## Defect formation energy and gap between filled and empty levels of selenium vacancies in crystals that contain selenium

For 13 selenium vacancies in crystals that contain selenium, the table gives the defect formation energy and gap between filled and empty levels as obtained from rev-vdW-DF2 calculations carried out with Quantum ESPRESSO.

| crystal | crystal structure | defect | defect formation energy (eV) | gap between filled and empty levels (eV) |
|---|---|---|---|---|
| GeSnSe2S2 | C2/m | Se vacancy, cell of 35 atoms | 0.915 | 0.000 |
| GeSb2Te2Se2 | R3m | Se vacancy (next to 3 Sb), cell of 27 atoms | 1.487 | 0.069 |
| ZnSnSeS | R3m | Se vacancy, cell of 27 atoms | 1.905 | 0.426 |
| GeSe | Pnma | Se vacancy, cell of 31 atoms | 2.132 | 0.562 |
| CdPbSeS | R3m | Se vacancy, cell of 27 atoms | 2.171 | 0.132 |
| Ge3SnTe2Se2 | R3m | Se vacancy (next to 3 Ge and 3 Sn), cell of 31 atoms | 2.393 | 0.000 |
| WMoSe3S | P3m1 | Se vacancy (site 1 of 3), cell of 23 atoms | 2.875 | 0.281 |
| WMo3Se8 | P-6m2 | Se vacancy (site 1 of 4), cell of 35 atoms | 3.042 | 0.752 |
| WTeSe | P3m1 | Se vacancy (site 4 of 4), cell of 35 atoms | 3.381 | 0.294 |
| W2Mo2Te3Se5 | P3m1 | Se vacancy (site 4 of 5), cell of 35 atoms | 3.427 | 0.000 |
| Mo2Te3Se | P3m1 | Se vacancy, cell of 23 atoms | 3.456 | 0.000 |
| W3MoTe4Se4 | P3m1 | Se vacancy (site 4 of 4), cell of 35 atoms | 3.586 | 0.000 |
| W2Te3Se | P3m1 | Se vacancy, cell of 23 atoms | 3.633 | 0.408 |

If the crystals are sorted by gap between filled and empty levels, their defect formation energy shows no clear pattern. Among the entries, 7 crystals contain tellurium. Their gap between filled and empty levels averages 0.110 eV, while the others average 0.359 eV.

The defects considered here are neutral, and their energies refer to atoms exchanged with the pure elements.